# Computed change in volume per atom and distance to the site's neighbours of selected point defects in crystals that contain hafnium

This table lists the change in volume per atom and distance to the site's neighbours of 7 point defects in crystals that contain hafnium, calculated with PET-MAD-S 1.6 in UPET.

```
crystal,crystal structure,defect,change in volume (%),mean distance to neighbours (Å)
HfTi2N3,P-3m1,4.17% O,0.1,2.263
HfTi2CN2,Immm,25% Bi,11.4,2.409
HfTiB4,P6/mmm,"Ag-doped, cell of 24 atoms",3.0,2.477
HfTaB2,P4/mmm,"Si-doped, cell of 32 atoms",2.2,2.484
ZrHfMo4,F-43m,6.25% Cr,-0.6,2.611
HfNi2Sb,P6_3/mmc,12.5% Nb,-0.5,2.909
HfAl,P4/mmm,25% Nb,-2.3,2.941
```

Of the crystals listed, HfAl with 25% Nb has the largest distance to the site's neighbours (2.941 Å) and HfTi2N3 with 4.17% O the smallest (2.263 Å). In general, a larger distance to the site's neighbours is accompanied by a smaller change in volume per atom, with some exceptions. Ag-doped HfTiB4 and HfTi2N3 with 4.17% O run against the tendency: with a distance to the site's neighbours of 2.477 Å against 2.263 Å, Ag-doped HfTiB4 has the larger distance to the site's neighbours, whereas its change in volume per atom, 3.0 % against 0.1 %, is larger. The mean distance to the site's neighbours is 2.383 Å for the 3 crystals that contain titanium and 2.736 Å for the rest of the table.